Crystals of four elements and their maximum atomic spin moment, density and band gap

The following table gives calculated values for the maximum atomic spin moment, density and band gap of 6 crystals of four elements. All values come from r2SCAN calculations performed in VASP 6.6.1.

<table>
<tr><th>crystal</th><th>structure</th><th>max. spin moment of an atom (μB)</th><th>density (g/cm³)</th><th>band gap (eV)</th></tr>
<tr><td>MnZnSb2O7</td><td>C2</td><td>4.54</td><td>5.0</td><td>0.440</td></tr>
<tr><td>BaSrCo2O6</td><td>P4/mmm</td><td>2.31</td><td>6.3</td><td>0.000</td></tr>
<tr><td>BaFe2SnO6</td><td>P4/mmm</td><td>3.41</td><td>6.6</td><td>0.000</td></tr>
<tr><td>In2CuSnO6</td><td>P-6m2</td><td>0.72</td><td>6.7</td><td>0.000</td></tr>
<tr><td>HfTi4CrN6</td><td>P3m1</td><td>2.61</td><td>7.2</td><td>0.000</td></tr>
<tr><td>Al4CoCu2Pt</td><td>Cmmm</td><td>1.11</td><td>7.8</td><td>0.000</td></tr>
</table>

The density is highest for Al4CoCu2Pt, with 7.8 g/cm³, and lowest for MnZnSb2O7, with 5.0 g/cm³. A larger band gap is usually accompanied by a lower density in this table.